Calculated maximum atomic spin moment and maximum gap near the Fermi level of point defects in crystals that contain selenium

The table below lists the maximum atomic spin moment and maximum gap near the Fermi level of 6 point defects in crystals that contain selenium, calculated with r2SCAN+D3(BJ) in GPAW 26.7.0. Before these calculations, all structures had been relaxed with PBE+D3(BJ).

| crystal | crystal structure | defect | max. spin moment of an atom (μB) | max. gap near the Fermi level (eV) |
|---|---|---|---|---|
| Al2Se2BrCl | Pmm2 | Al vacancy (next to 2 Cl and 4 Se), −1.2% biaxial strain in the (001) plane, cell of 23 atoms | 0.20 | 1.715 |
| Ga4SeS3 | P3m1 | Br-doped, −2.4% biaxial strain in the (0001) plane, cell of 32 atoms | 0.06 | 1.099 |
| GaSe | R3m | Se-on-Ga antisite (site 2 of 2), cell of 28 atoms | 0.21 | 0.872 |
| Al2SeS | P-6m2 | 12.5% P | 0.17 | 0.865 |
| Ga2In2Se3S | P3m1 | Ga vacancy (next to 1 Ga and 3 Se), cell of 31 atoms | 0.09 | 0.575 |
| SnSeS | P6_3mc | P-doped, +0.75% biaxial strain in the (0001) plane, cell of 24 atoms | 0.18 | 0.445 |

The maximum gap near the Fermi level ranges from 0.445 eV for P-doped SnSeS to 1.715 eV for the Al vacancy in Al2Se2BrCl. Sorting by maximum atomic spin moment does not bring the maximum gap near the Fermi level into any recognisable order.